The table below lists the band gap, volume per atom and effective electron mass of 9 crystals that contain nitrogen. All values were calculated with revPBE+D3(BJ) in SIESTA 5.4.2.

| crystal | structure | band gap (eV) | volume per atom (Å³) | electron mass (mₑ) |
|---|---|---|---|---|
| Sr2BBrN2 | R-3m | 2.758 | 21.444 | 0.39 |
| AlIn2N3 | Cmc2_1 | 1.098 | 13.771 | 0.14 |
| ZnSnN2 | Pna2_1 | 0.342 | 13.728 | 0.05 |
| ZnGeN2 | Pna2_1 | 1.963 | 11.541 | 0.18 |
| ZnSiN2 | R3m | 0.836 | 10.424 | 0.24 |
| AlN | wurtzite | 4.500 | 10.277 | 0.38 |
| ZnSiN2 | Pna2_1 | 3.719 | 10.252 | 0.34 |
| H4NF | P6_3mc | 6.487 | 10.215 | 0.60 |
| Li2PNO2 | Cmc2_1 | 6.043 | 9.410 | 0.57 |

Among the crystals in the table, H4NF has the largest effective electron mass (0.60 mₑ) and ZnSnN2 has the smallest effective electron mass (0.05 mₑ). Looking down the table, one sees that the band gap mostly follows the effective electron mass: crystals with a larger effective electron mass usually have a larger band gap. Sr2BBrN2 is an exception to this trend: its effective electron mass is larger than that of AlN (0.39 mₑ against 0.38 mₑ), yet its band gap is smaller (2.758 eV against 4.500 eV).